**Computed linear thermal expansion coefficient at 300 K and Young's modulus of crystals of space group P4/mmm**

Below are 11 crystals of space group P4/mmm with their linear thermal expansion coefficient at 300 K and Young's modulus. Each value was calculated in UPET with PET-OMAD-S.

```
crystal  linear thermal expansion at 300 K (×10⁻⁶/K)  Young's modulus (GPa)
RuOsSi2                                          9.0                 317.82
ZrInN2                                          10.8                 235.24
Al2NiRh                                         11.6                 190.37
TaNbW2                                           6.5                 165.82
SrCaO2                                          14.2                 158.48
Sc2AgRh                                         12.8                 111.44
ScAlIn2                                         17.0                  90.57
Mg4SiPb                                         18.3                  74.83
Sr2SeS                                          13.4                  73.40
SrPbF4                                          22.5                  67.38
K2HCl                                           18.6                  24.80
```

The table shows a trend. Where the linear thermal expansion coefficient at 300 K is larger, the Young's modulus is mostly lower. The trend does not hold for ZrInN2 and TaNbW2. Linear thermal expansion coefficient at 300 K: 10.8 ×10⁻⁶/K for ZrInN2, 6.5 ×10⁻⁶/K for TaNbW2. Young's modulus: 235.24 GPa for ZrInN2, 165.82 GPa for TaNbW2. So ZrInN2 has the larger linear thermal expansion coefficient at 300 K, but its Young's modulus is higher. RuOsSi2 has the highest Young's modulus in the table, 317.82 GPa. K2HCl has the lowest Young's modulus, 24.80 GPa.